The band gaps of 8 crystals of space group P2_1/c that contain oxygen were computed with r2SCAN in VASP 6.6.1. The table collects the results. Structural relaxation had been done with LDA before these calculations. The mean atomic mass follows directly from the formula and was not calculated.

\begin{tabular}{lrr}
\hline
crystal & mean atomic mass (u) & band gap (eV) \\
\hline
Mn2P2O7 & 25.80 & 2.9 \\
TiVO4 & 27.13 & 0.0 \\
WAs2O7 & 44.57 & 3.0 \\
ZrHfO4 & 55.62 & 4.3 \\
LaTaO4 & 63.98 & 4.0 \\
TaNO & 70.32 & 2.3 \\
HfWO4 & 71.05 & 0.0 \\
La2HfPbO6 & 75.95 & 3.1 \\
\hline
\end{tabular}

No clear relation between the mean atomic mass and the band gap is apparent in these data. TaNO and HfWO4 have nearly the same mean atomic mass, 70.32 u and 71.05 u. Their band gaps differ clearly, 2.3 eV against 0.0 eV.